Calculated values of elastic constant C13, volume per atom and Young's modulus are given below for 10 crystals of space group P-6m2 that contain gold. All calculations used SevenNet-l3i5 and were run in SevenNet 0.13.0.

```
crystal,C13 (GPa),volume per atom (Å³),Young's modulus (GPa)
AgAu2Pd,120.55,17.43,81.54
Al2AgAuO4,80.37,11.47,151.61
Co2AuSn,93.26,17.06,75.71
AgAu2Sb,79.93,20.25,20.74
Ni2AuSn,113.08,16.89,64.67
MgAu4Ge,85.94,18.18,15.14
Al2CuAuO4,95.70,10.88,174.63
Mg2Zn2AgAu,43.41,17.93,29.49
Cu7Au,120.47,12.71,89.76
CdAuSn2,41.79,25.64,19.95
```

For volume per atom, the extremes are CdAuSn2 at 25.64 Å³ and Al2CuAuO4 at 10.88 Å³, the former being the largest and the latter the smallest in the table. On the whole, crystals with a higher Young's modulus have a smaller volume per atom. This does not hold for every pair. AgAu2Pd has the higher Young's modulus (81.54 GPa against 64.67 GPa for Ni2AuSn), yet its volume per atom is larger: 17.43 Å³ against 16.89 Å³. For the 3 entries that contain tin, the mean volume per atom is 19.86 Å³. The remaining entries have a mean of 15.55 Å³.